The table below lists the minimum optical phonon frequency, elastic constant C11, elastic constant C44 and maximum zone-centre phonon frequency without LO shift of 8 crystals of three elements, calculated at the BEEF-vdW level with VASP 6.6.1.

```
crystal  structure  min. optical phonon at Γ (cm⁻¹)  C11 (GPa)  C44 (GPa)  max. phonon at Γ, no LO shift (cm⁻¹)
Ti4C3N       Pm-3m                            281.5      539.0     185.19                                590.81
Sr2SiO4     I4/mmm                            141.9      194.7      71.82                                582.61
HfSiS4    I4_1/amd                            −48.7      138.9      49.62                                564.08
MgHf3N4      Pm-3m                            134.8      520.4     162.65                                523.69
Y3GaO        Pm-3m                            106.6      154.9      43.87                                414.96
Y3AlO        Pm-3m                            146.4      152.6      50.48                                405.34
Y3InO        Pm-3m                            110.7      139.1      47.87                                372.15
Fe2CoGe      F-43m                            208.3      237.4     123.43                                255.20
```

Among the crystals in the table, Ti4C3N has the highest elastic constant C11 (539.0 GPa), whereas HfSiS4 has the lowest (138.9 GPa). Across the table, the elastic constant C11 generally follows the elastic constant C44: where the elastic constant C44 is higher, the elastic constant C11 is usually higher too. Not all pairs follow the trend. For HfSiS4, the elastic constant C44 is higher than for Y3GaO (49.62 GPa against 43.87 GPa), while the elastic constant C11 of HfSiS4 (138.9 GPa) is lower than that of Y3GaO (154.9 GPa). The elastic constant C11 shows no monotonic trend along the series Y3AlO 152.6 GPa, Y3GaO 154.9 GPa, Y3InO 139.1 GPa, where only one element changes, moving down its group. A mean elastic constant C11 of 160.3 GPa is found for the 4 crystals that contain oxygen, against 358.9 GPa for the remaining crystals. Imaginary phonon frequencies are reported in the table as negative numbers. Where they occur, the structure is not dynamically stable in the form considered.